Films that contain oxygen: ionisation energy and net spin moment per atom

The table below gives calculated values of the ionisation energy and net spin moment per atom for 8 films that contain oxygen. All calculations used HSE06 as implemented in the unnamed plane-wave code. Structural relaxation had been carried out beforehand with PBEsol.

| crystal | crystal structure | film | ionisation energy (eV) | net moment per atom (μB) |
|---|---|---|---|---|
| Gd2O3(11-20) | P-3m1 | 5.6 Å | 4.35 | 2.8 |
| Ba3IrSO5(010) | – | 12 Å, S at the surface | 4.59 | 0.2 |
| Ba3IrSeO5(010) | – | 12 Å, Se at the surface | 4.63 | 0.2 |
| Ba3IrO6(010) | – | 12 Å, O at the surface | 4.84 | 0.3 |
| Sr2Fe2Se2OF2(100) | I4/mmm | 4.0 Å | 5.11 | 0.9 |
| GdNbO4(101) | I4_1/a | 14.2 Å | 6.32 | 1.2 |
| Ba2CuP2O8(001) | – | 13 Å, O at the surface | 6.71 | 0.1 |
| Mn2ZnO6(11-20) | P-31m | 9.6 Å | 7.11 | 0.4 |

At 2.8 μB, the net spin moment per atom of Gd2O3(11-20) is the largest in the table. That of Ba2CuP2O8(001), 0.1 μB, is the smallest. The ionisation energy and the net spin moment per atom do not appear to be related in any systematic way here.